### Calculated defect formation energy and outward shift of the neighbours in zinc vacancies

The table lists defect formation energy and outward shift of the neighbours for 20 zinc vacancies. All values were calculated with PBE in VASP 6.6.1.

```
crystal      crystal structure                                                                  defect  defect formation energy (eV)  mean outward shift of neighbours (Å)
MgZnSe2                   R-3m                                            Zn vacancy, cell of 27 atoms                           2.0                                 0.126
Zn2Cd2TeS3                Pmm2                     Zn vacancy (next to 2 S and 2 Te), cell of 31 atoms                           2.3                                -0.100
ZnTe                  wurtzite    Zn vacancy, +1% biaxial strain in the (0001) plane, cell of 35 atoms                           2.3                                -0.116
Zn3Se2S                 P6_3mc                             Zn vacancy (next to 4 Se), cell of 35 atoms                           3.2                                -0.138
ZnHg2S3                   P3m1                                            Zn vacancy, cell of 23 atoms                           3.3                                 0.016
Zn3Cd3Se2S4               P3m1                     Zn vacancy (next to 1 S and 3 Se), cell of 35 atoms                           3.5                                -0.039
Zn2SeS                     R3m                     Zn vacancy (next to 3 S and 1 Se), cell of 27 atoms                           3.6                                -0.017
ZnS                   wurtzite  Zn vacancy, −0.5% biaxial strain in the (0001) plane, cell of 35 atoms                           4.0                                -0.029
Zn4CdS5                    R3m                              Zn vacancy (site 1 of 4), cell of 29 atoms                           4.0                                -0.036
Zn2CdS3                     R3                              Zn vacancy (site 2 of 2), cell of 23 atoms                           4.1                                -0.037
Mg3Zn3SeS5                P3m1                              Zn vacancy (next to 4 S), cell of 35 atoms                           4.1                                 0.086
MgZnO2                    R-3m                                            Zn vacancy, cell of 27 atoms                           4.6                                 0.139
ZnBeO2                   I-42d                                            Zn vacancy, cell of 31 atoms                           4.7                                 0.184
Mg2ZnO3                   C2/m                                            Zn vacancy, cell of 35 atoms                           4.8                                 0.114
MgZnCdO3                  P3m1                                            Zn vacancy, cell of 23 atoms                           5.2                                 0.232
ZnO                zinc blende                                            Zn vacancy, cell of 31 atoms                           5.3                                 0.208
MgZn2O3                 Cmc2_1                              Zn vacancy (site 2 of 2), cell of 23 atoms                           5.5                                 0.180
Mg3Zn2CdO6                  Cm                              Zn vacancy (site 1 of 2), cell of 35 atoms                           5.5                                 0.232
MgZn3O4                  P-43m                                            Zn vacancy, cell of 31 atoms                           5.5                                 0.224
Zn2SiO4                  I-42d                                            Zn vacancy, cell of 27 atoms                           6.1                                 0.116
```

Split the table by whether the crystals contain oxygen. The 9 that do have a mean outward shift of the neighbours of 0.181 Å. The others have a mean of -0.026 Å. A larger outward shift of the neighbours mostly goes with a higher defect formation energy. This is a tendency, not a strict rule. The tendency fails for the Zn vacancy in MgZnSe2 and the Zn vacancy in Zn2CdS3. The outward shift of the neighbours is 0.126 Å for the Zn vacancy in MgZnSe2 and -0.037 Å for the Zn vacancy in Zn2CdS3. The defect formation energy is 2.0 eV for the Zn vacancy in MgZnSe2 and 4.1 eV for the Zn vacancy in Zn2CdS3, so that of the Zn vacancy in MgZnSe2 is lower. The Zn vacancy in MgZnCdO3 and the Zn vacancy in Zn2SiO4 likewise run against the tendency. The outward shift of the neighbours of the Zn vacancy in MgZnCdO3, 0.232 Å, is larger than that of the Zn vacancy in Zn2SiO4, 0.116 Å. The defect formation energy of the Zn vacancy in MgZnCdO3, 5.2 eV, is still lower than that of the Zn vacancy in Zn2SiO4, 6.1 eV. All defects here carry no charge. Atoms are exchanged with the pure elements in the energy reference.